Table of work function and density of states near the Fermi level, sheets that contain molybdenum

Calculations with LDA in GPAW gave the work function and density of states near the Fermi level shown here. The set covers 9 sheets that contain molybdenum. Geometry relaxation was done separately, using r2SCAN+D3(BJ).

| crystal | form | work function (eV) | DOS within 0.2 eV of the Fermi level (states/eV per atom) |
|---|---|---|---|
| Nb2W2MoS10 | 2 layers | 6.20 | 0.36 |
| VWMoS6 | 2 layers | 6.08 | 0.40 |
| NbMoSe4 | single layer | 5.79 | 0.63 |
| MoTe2 | 2 layers | 4.80 | 0.27 |
| TaMoS4 | 2 layers | 6.31 | 0.46 |
| ReMoS4 | 2 layers | 4.67 | 0.50 |
| TaWMo2S8 | 2 layers | 6.08 | 0.29 |
| TaMoSe4 | 2 layers | 5.74 | 0.60 |
| TaWMoS6 | 2 layers | 6.07 | 0.32 |

Top of the range in density of states near the Fermi level: NbMoSe4, 0.63 states/eV per atom. Bottom: MoTe2, 0.27 states/eV per atom. In this set, the density of states near the Fermi level does not follow the work function. Group 1: the 4 crystals that contain tungsten, mean density of states near the Fermi level 0.34 states/eV per atom. Group 2: all others, mean density of states near the Fermi level 0.49 states/eV per atom.